Table of density, density of states near the Fermi level and mean nearest-neighbour distance for crystals of space group P3m1

This table gives calculated density, density of states near the Fermi level and mean nearest-neighbour distance for 13 crystals of space group P3m1. The method is rVV10, and the calculations were done in the unnamed code. Unlike the other columns, the mean atomic mass needs no calculation. The formula fixes it.

```json
[
  {"crystal": "AlBSbN", "density (g/cm³)": 4.49, "DOS within 0.2 eV of the Fermi level (states/eV per atom)": 0.18, "mean nearest-neighbour distance (Å)": 2.0290, "mean atomic mass (u)": 43.39},
  {"crystal": "Si3Ge2SnC2", "density (g/cm³)": 4.62, "DOS within 0.2 eV of the Fermi level (states/eV per atom)": 0.19, "mean nearest-neighbour distance (Å)": 2.1653, "mean atomic mass (u)": 46.53},
  {"crystal": "AlBSeC", "density (g/cm³)": 4.18, "DOS within 0.2 eV of the Fermi level (states/eV per atom)": 0.28, "mean nearest-neighbour distance (Å)": 2.0911, "mean atomic mass (u)": 32.19},
  {"crystal": "NbSi4Ge2C3", "density (g/cm³)": 4.37, "DOS within 0.2 eV of the Fermi level (states/eV per atom)": 0.31, "mean nearest-neighbour distance (Å)": 2.1030, "mean atomic mass (u)": 38.65},
  {"crystal": "HfSi3Ge2C2", "density (g/cm³)": 5.76, "DOS within 0.2 eV of the Fermi level (states/eV per atom)": 0.32, "mean nearest-neighbour distance (Å)": 2.1320, "mean atomic mass (u)": 54.00},
  {"crystal": "WSnSe4", "density (g/cm³)": 6.98, "DOS within 0.2 eV of the Fermi level (states/eV per atom)": 0.33, "mean nearest-neighbour distance (Å)": 2.6733, "mean atomic mass (u)": 103.07},
  {"crystal": "InGe2SbTe5", "density (g/cm³)": 5.97, "DOS within 0.2 eV of the Fermi level (states/eV per atom)": 0.34, "mean nearest-neighbour distance (Å)": 2.9713, "mean atomic mass (u)": 113.32},
  {"crystal": "HfWTe3S", "density (g/cm³)": 8.20, "DOS within 0.2 eV of the Fermi level (states/eV per atom)": 0.37, "mean nearest-neighbour distance (Å)": 2.7467, "mean atomic mass (u)": 129.53},
  {"crystal": "MoSnSe3S", "density (g/cm³)": 5.79, "DOS within 0.2 eV of the Fermi level (states/eV per atom)": 0.39, "mean nearest-neighbour distance (Å)": 2.6501, "mean atomic mass (u)": 80.61},
  {"crystal": "GePbSe3", "density (g/cm³)": 6.56, "DOS within 0.2 eV of the Fermi level (states/eV per atom)": 0.44, "mean nearest-neighbour distance (Å)": 2.7962, "mean atomic mass (u)": 103.35},
  {"crystal": "NbMoSe3S", "density (g/cm³)": 5.93, "DOS within 0.2 eV of the Fermi level (states/eV per atom)": 0.48, "mean nearest-neighbour distance (Å)": 2.5618, "mean atomic mass (u)": 76.30},
  {"crystal": "TaMoTe2S2", "density (g/cm³)": 7.17, "DOS within 0.2 eV of the Fermi level (states/eV per atom)": 0.58, "mean nearest-neighbour distance (Å)": 2.5871, "mean atomic mass (u)": 99.37},
  {"crystal": "TaNbTeSe3", "density (g/cm³)": 7.27, "DOS within 0.2 eV of the Fermi level (states/eV per atom)": 0.96, "mean nearest-neighbour distance (Å)": 2.6699, "mean atomic mass (u)": 106.39}
]
```

Among these crystals, InGe2SbTe5 has the largest mean nearest-neighbour distance (2.9713 Å) and AlBSbN the smallest mean nearest-neighbour distance (2.0290 Å). Crystals with a higher mean atomic mass tend to have a larger mean nearest-neighbour distance as well. AlBSbN and AlBSeC go against this. Although AlBSbN has the higher mean atomic mass of the two (43.39 u and 32.19 u), its mean nearest-neighbour distance of 2.0290 Å is smaller than the 2.0911 Å of AlBSeC.